### Computed formation energy, mean nearest-neighbour distance, band gap and net spin moment per atom for crystals of space group R3

This report covers 7 crystals of space group R3. Their formation energy, mean nearest-neighbour distance, band gap and net spin moment per atom were obtained from PBEsol calculations carried out in Quantum ESPRESSO and are given in the following table.

<table>
<tr><th>crystal</th><th>formation energy (eV/atom)</th><th>mean nearest-neighbour distance (Å)</th><th>band gap (eV)</th><th>net moment per atom (μB)</th></tr>
<tr><td>TiIn3O6</td><td>−1.92</td><td>2.0514</td><td>0.000</td><td>0.0</td></tr>
<tr><td>Ti3GaO6</td><td>−2.67</td><td>1.9591</td><td>0.000</td><td>0.1</td></tr>
<tr><td>Ti3VO6</td><td>−2.88</td><td>1.9751</td><td>0.000</td><td>0.1</td></tr>
<tr><td>VIn3O6</td><td>−1.77</td><td>2.0413</td><td>0.000</td><td>0.2</td></tr>
<tr><td>V2IrRuO6</td><td>−1.52</td><td>1.9531</td><td>0.000</td><td>0.3</td></tr>
<tr><td>V2AlGaO6</td><td>−2.37</td><td>1.9053</td><td>0.000</td><td>0.4</td></tr>
<tr><td>MnAl3O6</td><td>−2.69</td><td>1.8783</td><td>0.000</td><td>0.4</td></tr>
</table>

A larger mean nearest-neighbour distance is, for the most part, accompanied by a smaller net spin moment per atom. VIn3O6 and Ti3GaO6 form an exception: the larger mean nearest-neighbour distance belongs to VIn3O6 (2.0413 Å, compared with 1.9591 Å), whereas its net spin moment per atom (0.2 μB) is larger than that of Ti3GaO6 (0.1 μB). Although the mean nearest-neighbour distance of Ti3GaO6 (1.9591 Å) is close to that of V2IrRuO6 (1.9531 Å), their net spin moments per atom differ markedly, at 0.1 μB and 0.3 μB. The largest mean nearest-neighbour distance in the table belongs to TiIn3O6 (2.0514 Å), the smallest to MnAl3O6 (1.8783 Å). With PBEsol, calculated band gaps usually fall below the measured values.